A table of formation energy and elastic constant C44 for crystals that contain germanium

All values in the table are calculated results: the formation energy and elastic constant C44 of 6 crystals that contain germanium, obtained with MACE-MPA-0+D3(BJ) in MACE.

```
crystal             formation energy (eV/atom)  C44 (GPa)
ZrGeO4 (P-42_1m)                       -2.6199         95
Mg2GeO4 (I-42d)                        -2.5099         62
HfZn2GeO6 (R3)                         -2.2486         28
Cs2GeI6 (Fm-3m)                        -1.1629          6
Ba2SiGeN4 (I-4)                        -0.9348         51
Si3Ge6SnPb2 (P31m)                      0.1869         25
```

Most of the time, the crystals whose formation energy is higher are the ones whose elastic constant C44 is lower. One case that goes against this is Ba2SiGeN4 compared with HfZn2GeO6. With a formation energy of -0.9348 eV/atom against -2.2486 eV/atom, Ba2SiGeN4 has the higher formation energy, but its elastic constant C44 of 51 GPa is higher than the 28 GPa of HfZn2GeO6. Of all the crystals in the table, ZrGeO4 has the highest elastic constant C44 (95 GPa) and Cs2GeI6 the lowest (6 GPa). On average, the elastic constant C44 is 62 GPa for the 3 crystals that contain oxygen and 27 GPa for the rest.